# Crystals of space group Pmmm and their calculated density and mean nearest-neighbour distance

Calculations with r2SCAN in VASP 6.6.1 yielded the density and mean nearest-neighbour distance of 10 crystals of space group Pmmm, which are listed below. Only the mean atomic mass is taken directly from the formula rather than from the calculations.

```
crystal        mean atomic mass (u)  density (g/cm³)  mean nearest-neighbour distance (Å)
Zr3SiO8                        35.8             5.79                               2.0502
Ti4Al7Pt                       48.0             5.12                               2.7579
TiNbAl12W2                     52.0             5.69                               2.6838
Re3MoO12                       52.9             6.55                               1.8743
Fe3Ni7PdPt                     73.3            10.35                               2.4942
CdSnS2                         73.8             5.46                               2.7682
HfTi3Ge4                       76.6             7.60                               2.6304
Mn2Zn4FePt                     77.8             9.37                               2.6570
TiNbAl2Co2Pt2                  87.8            10.41                               2.6258
RbPbI2Br                      125.3             4.61                               3.3017
```

The mean nearest-neighbour distance is largest for RbPbI2Br (3.3017 Å) and smallest for Re3MoO12 (1.8743 Å). As a rule, though not without exceptions, crystals whose mean nearest-neighbour distance is larger have a lower density. An exception is Mn2Zn4FePt: its mean nearest-neighbour distance (2.6570 Å) is larger than that of Zr3SiO8 (2.0502 Å), yet its density (9.37 g/cm³) is higher than that of Zr3SiO8 (5.79 g/cm³). For HfTi3Ge4 and TiNbAl2Co2Pt2, the mean nearest-neighbour distance is almost equal (2.6304 Å and 2.6258 Å), but the density is 7.60 g/cm³ and 10.41 g/cm³, respectively.